### Mean nearest-neighbour distance and maximum zone-centre phonon frequency without LO shift across crystals that contain copper, computed values

This report covers 12 crystals that contain copper. Their mean nearest-neighbour distance and maximum zone-centre phonon frequency without LO shift were obtained from vdW-DF-C09 calculations carried out with SIESTA 5.4.2.

| crystal | structure | mean nearest-neighbour distance (Å) | max. phonon at Γ, no LO shift (cm⁻¹) |
|---|---|---|---|
| Cu2O | Pn-3m | 1.84 | 657 |
| CuO | wurtzite | 1.90 | 517 |
| Zn2CuO3 | P3m1 | 1.95 | 516 |
| NiCu2 | fluorite | 2.34 | 301 |
| Al2Cu | I4/mcm | 2.53 | 326 |
| Cu2Rh | CdI2 type | 2.54 | 256 |
| CuAg2 | I4/mcm | 2.56 | 293 |
| Al2CuAg | P-6m2 | 2.63 | 297 |
| In2Cu | I4/mcm | 2.77 | 180 |
| Hf2Cu | I4/mmm | 2.80 | 165 |
| In4CuAg | I422 | 2.83 | 206 |
| InCuAu2 | P4/mmm | 2.85 | 178 |

If you compare two crystals from the table, the one with the higher maximum zone-centre phonon frequency without LO shift usually has the smaller mean nearest-neighbour distance. The tendency does not hold for Al2CuAg and Cu2Rh. The maximum zone-centre phonon frequency without LO shift of Al2CuAg is higher, 297 cm⁻¹ compared with 256 cm⁻¹, but its mean nearest-neighbour distance, 2.63 Å, is larger than that of Cu2Rh, 2.54 Å. Sorted from the largest mean nearest-neighbour distance to the smallest mean nearest-neighbour distance, the list starts with InCuAu2 at 2.85 Å and ends with Cu2O at 1.84 Å.